The table below lists the maximum atomic spin moment, volume per atom, formation energy and density of 13 crystals that contain tellurium, all calculated with PBE+D3(BJ) in GPAW.

```
crystal            max. spin moment of an atom (μB)  volume per atom (Å³)  formation energy (eV/atom)  density (g/cm³)
CrGeTe3 (R-3)                                   2.8                  26.5                       -0.18              6.4
Fe4Te3S (I4mm)                                  1.8                  19.3                       -0.15              6.9
Mn4Te3Se (P4mm)                                 1.6                  20.3                       -0.10              7.0
VPt2Te2Se4 (C2/m)                               1.5                  21.6                       -0.35              8.6
HfTiVTe6 (P3m1)                                 1.3                  25.6                       -0.59              7.5
VTeSe (P-3m1)                                   0.8                  21.7                       -0.49              6.6
VWTe2Se2 (P3m1)                                 0.8                  21.6                       -0.40              8.3
VTeSe (R3m)                                     0.8                  21.5                       -0.49              6.6
CeTe3 (Cmcm)                                    0.6                  29.6                       -0.99              7.3
VWTeS3 (P3m1)                                   0.6                  18.4                       -0.72              6.9
VTeS (P-3m1)                                    0.6                  20.2                       -0.63              5.8
LaCeTe6 (Amm2)                                  0.6                  30.3                       -1.05              7.2
TiWTe2S2 (P-6m2)                                0.2                  20.5                       -0.67              7.4
```

The maximum atomic spin moment ranges from 0.2 μB for TiWTe2S2 up to 2.8 μB for CrGeTe3. Looking down the columns, crystals with a larger maximum atomic spin moment usually also show a higher formation energy. Compare LaCeTe6 with TiWTe2S2. Although LaCeTe6 has the larger maximum atomic spin moment, 0.6 μB against 0.2 μB, its formation energy of -1.05 eV/atom is lower than that of TiWTe2S2, -0.67 eV/atom.